Below are 14 point defects in crystals that contain cobalt with their maximum atomic spin moment and density of states near the Fermi level. All values were calculated with LDA using VASP 6.6.1. For the structures, we relied on a prior relaxation with PBEsol.

```
crystal    crystal structure                        defect  max. spin moment of an atom (μB)  DOS within 0.4 eV of the Fermi level (states/eV per atom)
Nb2Co7Mo4                R3m                        25% Fe                               1.6                                                      1.361
Co                       fcc    Be-doped, cell of 27 atoms                               1.5                                                      1.284
Co7Cu3                  Amm2                      14.3% Ni                               1.5                                                      1.029
CoPt                  P4/mmm  Pt vacancy, cell of 31 atoms                               1.8                                                      1.365
FeCoPt2                 Cmmm                        25% Ni                               2.8                                                      1.164
TaCo2            cubic Laves    Hf-doped, cell of 24 atoms                               0.3                                                      1.390
Co2Cu                  P-3m1    Zn-doped, cell of 27 atoms                               1.5                                                      0.971
MnCo2Sn              Heusler    Ni-doped, cell of 32 atoms                               3.1                                                      0.563
FeCo2Si              Heusler    Al-doped, cell of 32 atoms                               2.5                                                      1.224
Co3Rh             Cu3Au type    Au-doped, cell of 32 atoms                               1.6                                                      1.532
Mn3Fe3Co2              P-4m2                      16.7% Ni                               2.4                                                      1.420
CaCo2As2              I4/mmm                        10% Cu                               0.6                                                      0.727
NbCoCu                  Imma                        25% Mn                               2.8                                                      1.163
Mn2CoNiP2             P2_1/m                        25% Fe                               2.2                                                      0.760
```

Knowing the density of states near the Fermi level of a crystal here doesn't tell you much about its maximum atomic spin moment. Au-doped Co3Rh comes out on top for density of states near the Fermi level with 1.532 states/eV per atom, while Ni-doped MnCo2Sn sits at the bottom with 0.563 states/eV per atom.